A look at volume per atom, formation energy and maximum atomic spin moment in crystals of space group R-3m

For 7 crystals of space group R-3m, we calculated the volume per atom, formation energy and maximum atomic spin moment with PBE+U, using VASP 6.6.1, and gathered the results in the table. The average atomic mass comes from the chemical formula rather than from the calculations.

| crystal | volume per atom (Å³) | mean atomic mass (u) | formation energy (eV/atom) | max. spin moment of an atom (μB) |
|---|---|---|---|---|
| Cs4CdFe3F12 | 18.3 | 52.0 | -2.761 | 3.78 |
| Eu3Pd6PtB2 | 17.6 | 109.3 | -0.634 | 6.75 |
| Cs2RbFe3F9 | 17.6 | 46.0 | -2.764 | 3.77 |
| Rb2ZrNi3F12 | 16.8 | 37.0 | -2.996 | 1.84 |
| Li10Mn3F16 | 10.5 | 18.6 | -3.074 | 4.64 |
| VNi3Cu4O8 | 9.8 | 38.1 | -1.105 | 1.73 |
| Li4FeNi3O8 | 8.9 | 24.2 | -1.617 | 4.05 |

Eu3Pd6PtB2 has the largest maximum atomic spin moment in the table, at 6.75 μB, and VNi3Cu4O8 the smallest, at 1.73 μB. Sorting the crystals by volume per atom does not bring any clear order to their maximum atomic spin moments.